Summary of maximum shift of a host atom and outward shift of the neighbours in point defects in crystals that contain gallium

For 16 point defects in crystals that contain gallium, maximum shift of a host atom and outward shift of the neighbours were calculated with PET-OMat-S+D3(BJ) in UPET 0.3.1 and are tabulated below.

```
crystal     crystal structure                                                                                        defect  max. shift of a host atom (Å)  mean outward shift of neighbours (Å)
Ga2TeS2                I4_1md                                                                  Te vacancy, cell of 29 atoms                            1.5                                 0.099
KGa3                    I-4m2                                                    K vacancy (19-fold site), cell of 23 atoms                            1.3                                −0.090
GaS                    P6_3mc                                                    Ga vacancy (site 2 of 4), cell of 47 atoms                            1.2                                −0.622
GaInTe2                 P-6m2                                                   Te vacancy (next to 3 Ga), cell of 31 atoms                            0.9                                 0.873
Ga2SeS                  P-6m2                                    S-on-Ga antisite (next to 1 Ga and 3 Se), cell of 32 atoms                            0.8                                 0.144
Al2GaAs3                 P3m1  As vacancy (next to 3 Al and 1 Ga), +1% biaxial strain in the (0001) plane, cell of 53 atoms                            0.6                                −0.212
GaAlAs2                    Cm                                                    As vacancy (site 4 of 4), cell of 35 atoms                            0.5                                −0.243
GaSe                      R3m     Se-on-Ga antisite (site 2 of 2), −1% biaxial strain in the (0001) plane, cell of 28 atoms                            0.4                                 0.228
AlGa4As5                  R3m                                                    Ga vacancy (site 1 of 4), cell of 29 atoms                            0.3                                −0.258
Al3Ga2InN6                 Cm                                                    Al vacancy (site 2 of 3), cell of 35 atoms                            0.3                                 0.213
AlGaPN                 Pmn2_1                                                            Ga-on-P antisite, cell of 32 atoms                            0.3                                 0.098
GaIn3Se2S2               P3m1                                                    Se vacancy (site 2 of 2), cell of 31 atoms                            0.3                                −0.287
GaInAg2Se4                I-4                                             In-on-Ag antisite (site 2 of 2), cell of 32 atoms                            0.2                                 0.100
MgAlGaO4                 Imma                                                           Al-on-Ga antisite, cell of 28 atoms                            0.1                                −0.066
MgGa2GeN4                 I-4                                                           Ge-on-Mg antisite, cell of 32 atoms                            0.1                                 0.068
Al2GaN3                  P3m1                                                     N vacancy (site 5 of 6), cell of 47 atoms                            0.0                                −0.008
```

The largest outward shift of the neighbours belongs to the Te vacancy in GaInTe2 (0.873 Å), the smallest to the Ga vacancy in GaS (−0.622 Å). Across these crystals, the maximum shift of a host atom says little about the outward shift of the neighbours. The 4 crystals that contain indium have a mean outward shift of the neighbours of 0.225 Å, the others one of −0.072 Å.